# Table of band gap, net spin moment per atom and maximum zone-centre phonon frequency without LO shift for crystals of space group R3

For 10 crystals of space group R3, the band gap, net spin moment per atom and maximum zone-centre phonon frequency without LO shift were calculated with PBEsol using the unnamed plane-wave code, and the results are given below.

| crystal | band gap (eV) | net moment per atom (μB) | max. phonon at Γ, no LO shift (cm⁻¹) |
|---|---|---|---|
| InNi2PO6 | 0.9 | 0.0 | 721.4 |
| GdGa3O6 | 2.7 | 0.7 | 666.2 |
| Ni3SO6 | 0.3 | 0.6 | 662.0 |
| Cu2GeSnO6 | 0.0 | 0.2 | 654.9 |
| InNi2AsO6 | 0.2 | 0.0 | 633.5 |
| ScFeBi2O6 | 0.9 | 0.5 | 633.0 |
| LaSc2RuO6 | 0.0 | 0.1 | 622.1 |
| TiCr3O6 | 0.0 | 0.2 | 609.1 |
| Ni3SeO6 | 0.0 | 0.6 | 552.0 |
| TiIn3O6 | 0.0 | 0.0 | 531.3 |

Where the band gap is larger, the maximum zone-centre phonon frequency without LO shift is mostly higher too. The tendency does not hold for ScFeBi2O6 and Cu2GeSnO6. Although the band gap of ScFeBi2O6, 0.9 eV, is larger than that of Cu2GeSnO6, 0.0 eV, its maximum zone-centre phonon frequency without LO shift of 633.0 cm⁻¹ is lower than the 654.9 cm⁻¹ of Cu2GeSnO6. The highest maximum zone-centre phonon frequency without LO shift in the table belongs to InNi2PO6, at 721.4 cm⁻¹, and the lowest to TiIn3O6, at 531.3 cm⁻¹.